Results for point defects in crystals that contain oxygen: maximum shift of a host atom and outward shift of the neighbours

For each of 14 point defects in crystals that contain oxygen, the maximum shift of a host atom and outward shift of the neighbours were calculated with SevenNet-0 using SevenNet 0.13.0 and are given in the table below.

```
crystal,crystal structure,defect,max. shift of a host atom (Å),mean outward shift of neighbours (Å)
Sr2MgMoO6,I4/m,"Mg-on-Mo antisite, cell of 40 atoms",0.1,0.081
Li3CrO4,Pmn2_1,"O vacancy (site 3 of 3), cell of 31 atoms",0.6,0.204
MgHf2ZnO6,R3,"Hf vacancy (site 2 of 2), cell of 39 atoms",2.9,-0.008
MgZn3Cd2O6,C222,"Mg-on-Zn antisite (site 2 of 2), cell of 24 atoms",0.0,-0.015
MgZnSnO4,Imma,"Zn-on-Mg antisite, cell of 28 atoms",0.0,0.004
TaNb2BiO10,Amm2,"Ta-on-Nb antisite (site 2 of 2), cell of 28 atoms",0.0,-0.012
MgO,rock salt,"O vacancy, cell of 53 atoms",0.0,0.037
WO3,P-1,"W vacancy (site 3 of 4), cell of 31 atoms",1.9,-0.328
SnO2,P4_2/mnm,"O vacancy, cell of 23 atoms",0.1,-0.007
ZrHfTi2O8,Cmm2,"Zr-on-Ti antisite (site 2 of 2), cell of 24 atoms",0.1,0.105
Hf2TiNbO8,Pmmm,"Ti-on-Hf antisite (site 1 of 2), cell of 36 atoms",0.2,-0.091
Hf2VAlO8,I-4,"Hf vacancy (site 1 of 2), cell of 23 atoms",0.5,0.213
MgZnO2,R-3m,"Zn vacancy, cell of 31 atoms",0.1,0.103
YAuO2,P6_3/mmc,"Au vacancy, −1.5% biaxial strain in the (0001) plane, cell of 31 atoms",0.1,0.127
```

The Hf vacancy in Hf2VAlO8 has the largest outward shift of the neighbours in the table, 0.213 Å, and the W vacancy in WO3 the smallest, -0.328 Å. The outward shift of the neighbours does not follow the maximum shift of a host atom in any clear way here.